### Calculated mean nearest-neighbour distance and surface energy of films that contain silicon

For 11 films that contain silicon, the mean nearest-neighbour distance and surface energy were computed at the PET-OMAD-S level with UPET. The results are collected in the table.

```
crystal           crystal structure    film  mean nearest-neighbour distance (Å)  surface energy (J/m²)
Si3GeSnC3(11-20)               P3m1   3.4 Å                                 1.88                    0.9
SnGeSiC(11-20)                 P3m1   3.7 Å                                 2.00                    0.9
SiGeO4(010)                    Cmmm  12.4 Å                                 1.80                    1.1
ZnSiN2(11-20)                   R3m   7.6 Å                                 1.76                    1.2
Si4GeC(010)                    Imm2   5.4 Å                                 2.14                    1.4
W2MoSi6(001)                   C222   6.6 Å                                 2.54                    2.1
TiSi2(010)                     Fddd   6.1 Å                                 2.51                    2.1
NbV2Si6(001)                   C222  12.8 Å                                 2.48                    2.2
CoNiSi2(100)                 Pmn2_1   4.8 Å                                 2.22                    2.3
ZrSi(100)                      Pnma   7.0 Å                                 2.56                    2.4
Ru2Si(001)                     Pnma   7.4 Å                                 2.41                    2.5
```

Of all entries, the mean nearest-neighbour distance is largest for ZrSi(100) (2.56 Å) and smallest for ZnSiN2(11-20) (1.76 Å). The surface energy is mostly higher where the mean nearest-neighbour distance is larger. This tendency is not followed by W2MoSi6(001) and Ru2Si(001). Although W2MoSi6(001) has the larger mean nearest-neighbour distance (2.54 Å against 2.41 Å), its surface energy is lower (2.1 J/m² against 2.5 J/m²).